### Ionisation energy, band gap and electron affinity in films that contain cadmium

Calculations with HSE06@PBE, performed in GPAW 26.7.0, provide the ionisation energy, band gap and electron affinity of 15 films that contain cadmium, which are shown in the table. Structural relaxation was done separately, with r2SCAN, before the properties were calculated.

| crystal | crystal structure | film | ionisation energy (eV) | band gap (eV) | electron affinity (eV) |
|---|---|---|---|---|---|
| CdF2(111) | fluorite | 15.6 Å | 9.90 | 5.186 | 4.713 |
| MgCdS2(11-20) | R3m | 6.1 Å | 6.76 | 3.364 | 3.394 |
| MgCd2S3(010) | Imm2 | 12.2 Å | 6.96 | 2.945 | 4.011 |
| Cd5SeS4(100) | Imm2 | 4.2 Å | 6.57 | 2.925 | 3.644 |
| Cd2SeS(100) | Pmn2_1 | 4.3 Å | 6.47 | 2.842 | 3.629 |
| Zn2CdSeS2(100) | I-4m2 | 5.9 Å | 6.41 | 2.812 | 3.601 |
| CdZnS2(11-20) | R3m | 11.8 Å | 6.70 | 2.809 | 3.892 |
| CdS(10-10) | wurtzite | 7.1 Å | 6.61 | 2.486 | 4.122 |
| ZnCdSe2(010) | Pmc2_1 | 7.2 Å | 6.24 | 2.445 | 3.798 |
| ZnCd2SeS2(100) | I-4m2 | 8.1 Å | 6.35 | 2.394 | 3.956 |
| ZnCd2Se2S(100) | I-4m2 | 8.4 Å | 6.34 | 2.369 | 3.966 |
| MgZn2Cd3O6(10-10) | P31m | 10.1 Å | 7.02 | 2.291 | 4.726 |
| ZnCd2TeSe2(11-20) | P3m1 | 6.6 Å | 6.04 | 2.275 | 3.764 |
| ZnCdHgTe3(010) | Imm2 | 9.0 Å | 5.51 | 1.793 | 3.713 |
| Cd2TeSe(110) | Pmn2_1 | 8.0 Å | 5.91 | 1.725 | 4.186 |

The band gap and the ionisation energy tend to rise together: most crystals with a larger band gap also have a higher ionisation energy. Not every pair follows this rule. With 2.842 eV against 2.291 eV, Cd2SeS(100) has a larger band gap than MgZn2Cd3O6(10-10), but its ionisation energy is lower: 6.47 eV compared with 7.02 eV. In this set, CdF2(111) stands at the top in band gap, with 5.186 eV, and Cd2TeSe(110) at the bottom, with 1.725 eV.